The values below are calculated with LDA in CP2K and cover the band gap and density of 8 crystals that contain oxygen.

| crystal | band gap (eV) | density (g/cm³) |
|---|---|---|
| TiO2 (C222_1) | 3.280 | 1.874 |
| La2CuO4 (I4/mmm) | 0.000 | 6.941 |
| TiAl2PbO6 (P-3m1) | 0.000 | 6.206 |
| MgZn6O7 (R3m) | 0.815 | 5.434 |
| Zn2CdO3 (Cm) | 0.156 | 6.304 |
| Ga4O3 (P2_1/m) | 0.000 | 6.087 |
| ZrTiN2O (I4mm) | 0.895 | 3.959 |
| NaAlO2 (P6_3/mmc) | 1.835 | 3.163 |

Crystals with a higher density tend to have a smaller band gap, although the trend is not strict. The tendency does not hold for Zn2CdO3 and Ga4O3. With a density of 6.304 g/cm³, Zn2CdO3 exceeds Ga4O3 (6.087 g/cm³) in this respect, but its band gap of 0.156 eV is larger than that of Ga4O3, which is 0.000 eV.

LDA usually underestimates band gaps relative to measurement.